The table below lists the density and volume per atom of 20 crystals of three elements, all calculated with PBEsol in VASP.

| crystal | structure | density (g/cm³) | volume per atom (Å³) |
|---|---|---|---|
| Al8Cu3Ru | C2 | 4.8 | 14.7 |
| CaZnF4 | Cmmm | 3.7 | 13.6 |
| ZrTiSi2 | Pmmn | 5.0 | 16.2 |
| NbGa10Mo | R-3 | 7.7 | 15.9 |
| TiNiO3 | R3c | 5.2 | 9.8 |
| Ga2Pt6Ge | P-6 | 16.8 | 15.2 |
| PrClO | P4/nmm | 6.0 | 17.8 |
| InAgO | C2/c | 7.0 | 18.9 |
| ScVSi2 | Pmc2_1 | 4.2 | 15.0 |
| BaLi2O2 | I4_1/amd | 3.9 | 15.5 |
| ZrTiC2 | Pmmn | 6.0 | 11.2 |
| Nb3MoO6 | R3 | 7.0 | 11.1 |
| Hf2N2O | P-1 | 10.8 | 12.3 |
| YZnAu | I4mm | 9.8 | 19.8 |
| Ca2TeS | P4/mmm | 3.7 | 27.1 |
| Si6SnC5 | P31m | 3.8 | 12.5 |
| PrCdAg2 | Heusler | 9.0 | 21.6 |
| CsSnI3 | P4/mbm | 4.6 | 45.5 |
| TaSeN | P4/nmm | 11.1 | 13.7 |
| V6Bi3Sb | R3m | 9.7 | 18.1 |

Among all entries, the largest volume per atom is found for CsSnI3 and the smallest volume per atom for TiNiO3, with values of 45.5 Å³ and 9.8 Å³ respectively. No clear relation between the density and the volume per atom is apparent in this table. Density follows directly from two quantities: the mean atomic mass and the volume per atom. Dividing the first, in u, by the second, in Å³, and multiplying by 1.6605 yields the density in g/cm³.